### Minimum direct gap, ionisation energy and electron affinity of sheets that contain sulfur

Calculated values of the minimum direct gap, ionisation energy and electron affinity for 15 sheets that contain sulfur are summarized below. The calculations used r2SCAN+rVV10 as implemented in VASP. The calculations start from structures that had been relaxed with PBE+D3(BJ).

| crystal | form | minimum direct gap (eV) | ionisation energy (eV) | electron affinity (eV) |
|---|---|---|---|---|
| HfSn2S6 | single layer | 1.524 | 7.15 | 5.79 |
| SnS2 | parallel, S over Sn | 1.879 | 7.05 | 5.41 |
| ZrS2 | turned 180°, S over Zr | 1.959 | 6.72 | 5.38 |
| SiSn3S8 | 2 layers | 1.518 | 6.86 | 5.36 |
| MnS2 | single layer | 0.875 | 6.09 | 5.30 |
| Bi2Se2S | parallel, Se over S | 0.748 | 5.82 | 5.07 |
| PtSnS4 | 3 layers | 1.512 | 6.24 | 5.00 |
| PtS2 | 3 layers | 1.235 | 5.64 | 4.95 |
| Sb4Te3S3 | 2 layers | 0.424 | 5.01 | 4.59 |
| MoS2 | turned 180°, S over Mo | 1.870 | 5.63 | 4.30 |
| WMoS4 | 2 layers | 1.819 | 5.56 | 4.20 |
| MoTeS | 2 layers | 1.243 | 5.14 | 4.09 |
| WS2 | 2 layers | 1.975 | 5.46 | 3.98 |
| As2S3 | 2 layers | 2.196 | 5.95 | 3.98 |
| Al2SeS | single layer | 3.051 | 6.31 | 3.94 |

The ionisation energy ranges from 5.01 eV for Sb4Te3S3 to 7.15 eV for HfSn2S6. As a rule, though not without exceptions, the crystals with the higher ionisation energies also show the larger electron affinities. An example that departs from the trend is Al2SeS. Its ionisation energy of 6.31 eV lies above the 5.01 eV of Sb4Te3S3, yet its electron affinity is smaller: 3.94 eV against 4.59 eV. With almost equal ionisation energies (6.24 eV for PtSnS4, 6.31 eV for Al2SeS), the two crystals still differ distinctly in electron affinity: 5.00 eV against 3.94 eV. Taking only the 4 crystals that contain tin, the mean ionisation energy comes to 6.83 eV. Over all other entries it is 5.76 eV.